**Calculated values of lattice parameter c and band gap for crystals of space group P-42m**

Listed below are the lattice parameter c and band gap of 9 crystals of space group P-42m, each computed at the WC level with GPAW 26.7.0. Band gaps calculated with WC are usually smaller than measured ones.

| crystal | c (Å) | band gap (eV) |
|---|---|---|
| Al2GaInN4 | 4.5671 | 1.84 |
| In2CdSe4 | 5.9001 | 0.85 |
| AlGaB2As4 | 5.4125 | 0.61 |
| AlGaB2P4 | 5.2055 | 0.58 |
| YAlGa2N4 | 4.6187 | 1.40 |
| Sc2GaInN4 | 4.7561 | 1.57 |
| GaInB2N4 | 4.4604 | 1.78 |
| Ga2CdSe4 | 5.8891 | 0.97 |
| Y2GaInN4 | 4.9106 | 0.44 |

When the crystals were compared pairwise, the one with the larger band gap usually had the smaller lattice parameter c. Compared with Y2GaInN4, In2CdSe4 had a larger band gap (0.85 eV against 0.44 eV) but a larger lattice parameter c (5.9001 Å against 4.9106 Å), contrary to the trend. The band gap ranged from 0.44 eV for Y2GaInN4 to 1.84 eV for Al2GaInN4. For the 5 crystals that contain nitrogen, the band gap averaged 1.41 eV. The other crystals averaged 0.75 eV.